# Shear modulus, elastic constant C11, lattice parameter a and elastic constant C12 of crystals with the half-Heusler structure

The table lists shear modulus, elastic constant C11, lattice parameter a and elastic constant C12 for 10 crystals with the half-Heusler structure. We compute every value with PBE, running VASP.

```
crystal  shear modulus (GPa)  C11 (GPa)  a (Å)  C12 (GPa)
TaNiSi                    71      276.4  5.668        142
TiFeTe                    74      271.3  5.881         82
TiOsTe                    60      238.7  6.170        120
ScNiSb                    66      194.2  6.120         58
YNiSb                     55      183.6  6.363         43
LuPtBi                    41      145.9  6.667         67
AlCuPt                     7      136.5  5.868        123
AgHgO                      9      117.3  5.919         63
MgCuSb                    36      102.8  6.252         49
KInSn                     11       43.8  7.484         10
```

If we scan the lattice parameter a column, KInSn comes out on top and TaNiSi ends up at the bottom. Elastic constant C12 and lattice parameter a tend to pull in opposite directions here: a higher elastic constant C12 usually comes with a smaller lattice parameter a. Take TiOsTe and AgHgO. The elastic constant C12 of TiOsTe is higher, 120 GPa against 63 GPa, but its lattice parameter a, 6.170 Å, is larger than that of AgHgO, 5.919 Å.